### Results for surface energy and band gap of films with (001) faces

The surface energy and band gap of 12 films with (001) faces have been calculated with r2SCAN, using VASP 6.6.1. The results are collected in the following table.

| crystal | crystal structure | film | surface energy (J/m²) | band gap (eV) |
|---|---|---|---|---|
| In(001) | bcc | 5.6 Å | 0.450 | 0.00 |
| ThB12(001) | Fm-3m | 3.8 Å | 3.384 | 0.00 |
| YP5(001) | P2_1/m | 5.2 Å | 1.022 | 0.00 |
| AlAs(001) | Pa-3 | 13.9 Å | 0.648 | 1.51 |
| TaC(001) | rock salt | 6.7 Å | 1.649 | 0.00 |
| Cs2Se(001) | Pnma | 16.0 Å | 0.191 | 2.07 |
| PtSbAs(001) | P2_13 | 15.6 Å | 1.007 | 0.00 |
| KTcO4(001) | I4_1/a | 6.3 Å | 0.198 | 3.85 |
| MgZn2(001) | C2/c | 4.8 Å | 0.586 | 0.00 |
| HfTe2(001) | Fd-3m | 8.4 Å | 0.397 | 0.28 |
| NiSi(001) | Pnma | 11.0 Å | 2.030 | 0.00 |
| Nb4O5(001) | P4_2/nmc | 7.2 Å | 2.136 | 0.00 |

For ThB12(001) a surface energy of 3.384 J/m² was obtained, the highest in the set, and for Cs2Se(001) one of 0.191 J/m², the lowest. Crystals with a larger band gap tend to have a lower surface energy. This tendency is not followed by AlAs(001) and In(001). Although AlAs(001) has the larger band gap (1.51 eV, compared with 0.00 eV for In(001)), its surface energy of 0.648 J/m² is higher than the 0.450 J/m² of In(001).